## Calculated volume per atom and formation energy of crystals that contain molybdenum

In the table, 8 crystals that contain molybdenum are given with their volume per atom and formation energy, which were obtained from PET-OMAD-S+D3(BJ) calculations in UPET. No calculation is needed for the mean atomic mass, which is given by the formula.

```
crystal           mean atomic mass (u)  volume per atom (Å³)  formation energy (eV/atom)
WMo3S8 (P-6m2)                      61                  16.3                      -1.076
Mo2Se3S (P-6m2)                     77                  18.0                      -0.793
MoTeSe (P-3m1)                     101                  20.7                      -0.448
Mo5Te3Se7 (Cm)                      94                  20.0                      -0.548
WMo2Se4S2 (Cm)                      84                  17.9                      -0.794
MoSeS (Cm)                          69                  17.5                      -0.893
WMoSe4 (P-6m2)                      99                  18.8                      -0.636
MoSe2 (P6_3/mmc)                    85                  18.7                      -0.699
```

The order by volume per atom and the order by formation energy are identical for all crystals in the table. The 4 crystals that contain sulfur have a mean formation energy of -0.889 eV/atom, the others one of -0.583 eV/atom.